The table below gathers 6 lead-doped crystals and gives their change in volume per atom and distance to the site's neighbours, all calculated with PBEsol in the unnamed code.

```
crystal    crystal structure                      defect  change in volume (%)  mean distance to neighbours (Å)
La2ScInO6             P2_1/c  Pb-doped, cell of 40 atoms                  1.97                             2.28
InAgS2                 I-42d  Pb-doped, cell of 32 atoms                  1.40                             2.67
AlAs             zinc blende  Pb-doped, cell of 54 atoms                  1.46                             2.73
Pt                       fcc  Pb-doped, cell of 27 atoms                  1.61                             2.81
W                        bcc  Pb-doped, cell of 54 atoms                  0.67                             2.82
Ag                       fcc  Pb-doped, cell of 27 atoms                  2.35                             2.94
```

Knowing the change in volume per atom of a crystal here says little about its distance to the site's neighbours, as the two do not follow each other in any clear way. The largest change in volume per atom in the table belongs to Pb-doped Ag, at 2.35 %, while Pb-doped W sits at the other end with 0.67 %.